**Calculated minimum direct gaps of crystals of space group P3m1**

For 11 crystals of space group P3m1, the minimum direct gaps were computed at the PBE+D3(BJ) level with VASP 6.6.1. The results are collected in the table. Structural relaxation was carried out in advance with PBEsol. No calculation is required for the mean atomic mass, which is determined by the formula.

| crystal | minimum direct gap (eV) | mean atomic mass (u) |
|---|---|---|
| Al3AsP2 | 2.4 | 36 |
| MgZn3S4 | 2.4 | 44 |
| Zn3BeSeS3 | 2.1 | 48 |
| AlGa2P3 | 1.5 | 43 |
| CdZnS2 | 1.5 | 60 |
| NaLiS2 | 1.2 | 24 |
| ZnCd2Te3 | 0.8 | 112 |
| Cu2IBr | 0.7 | 83 |
| CaZnCd2O4 | 0.7 | 49 |
| Cu2AuI3 | 0.6 | 117 |
| AlGa2Sb3 | 0.3 | 89 |

Averaged over the 4 crystals that contain sulfur, the minimum direct gap is 1.8 eV. For the other crystals the average is 1.0 eV. Where the mean atomic mass is higher, the minimum direct gap is, as a rule, smaller. An exception is formed by MgZn3S4 and NaLiS2: the mean atomic mass of MgZn3S4 (44 u) is higher than that of NaLiS2 (24 u), yet its minimum direct gap (2.4 eV) is larger than that of NaLiS2 (1.2 eV).